Let us work through a set of 13 crystals that contain tantalum. Their Debye temperature and volume per atom were calculated with UPET at the PET-OMat-S level and are listed below.

| crystal | elastic Debye temperature (K) | volume per atom (Å³) |
|---|---|---|
| ZrTa (Cmmm) | 140.3 | 20.227 |
| ZrTaGe2 (R-3m) | 272.0 | 19.312 |
| Ta8Ni3Pt (I4_122) | 297.7 | 16.185 |
| TaW7 (P-4m2) | 330.1 | 16.664 |
| Zr3Ta3NiGe2 (P-62m) | 331.7 | 18.069 |
| Ta2AsP (Pc) | 390.3 | 16.746 |
| Ta4Nb2CN2 (C2) | 401.9 | 13.755 |
| TiTa2Co9 (P4/mmm) | 461.7 | 11.821 |
| Ta3VCr2C6 (P3) | 492.1 | 10.726 |
| LiTaO3 (R3c) | 511.4 | 10.826 |
| Ta3VB4 (Pm) | 616.6 | 10.877 |
| TaV4WC6 (P-6) | 665.4 | 9.838 |
| Ti3Ta2NbC6 (C2/m) | 680.9 | 10.768 |

Now compare Debye temperature with volume per atom. On the whole, the crystals with a higher Debye temperature are the ones whose volume per atom is smaller. A departure from this is found for Zr3Ta3NiGe2 and Ta8Ni3Pt. Although the Debye temperature of Zr3Ta3NiGe2 is higher (331.7 K versus 297.7 K), its volume per atom is larger (18.069 Å³ versus 16.185 Å³). A further exception is found with Ta3VB4 and Ta3VCr2C6. Of the two, Ta3VB4 has the higher Debye temperature, 616.6 K compared with 492.1 K for Ta3VCr2C6, but its volume per atom is larger, at 10.877 Å³ against 10.726 Å³. Of all the crystals listed, ZrTa has the largest volume per atom, 20.227 Å³, while TaV4WC6 has the smallest, 9.838 Å³.